## Computed mean nearest-neighbour distance and elastic constant C13 for a set of crystals that contain ruthenium

The following table contains calculated mean nearest-neighbour distance and elastic constant C13 for 11 crystals that contain ruthenium. All calculations used SevenNet-0 and were run in SevenNet.

```
crystal             mean nearest-neighbour distance (Å)  C13 (GPa)
Ru4SiGe (P-6m2)                                   2.486        194
NiCuRu (P3m1)                                     2.510        100
Ba3Ru2O7 (I4/mmm)                                 2.228         79
TiRuCN (R3m)                                      1.961        208
TaNb2Ru3 (P4/mmm)                                 2.724        214
Co6Ni5Ru3 (P3m1)                                  2.489        158
CoRuSn8 (I-4c2)                                   2.732         50
AlRuBi2O6 (P4/mmm)                                2.077        151
Al2NiRu (P4/mmm)                                  2.565        186
Ru6Si2B (P-62m)                                   2.349        230
CoCuPtRu (P4mm)                                   2.553        190
```

The elastic constant C13 and the mean nearest-neighbour distance do not appear to be correlated in any obvious way for these crystals. The values of mean nearest-neighbour distance span the interval between 1.961 Å, for TiRuCN, and 2.732 Å, for CoRuSn8.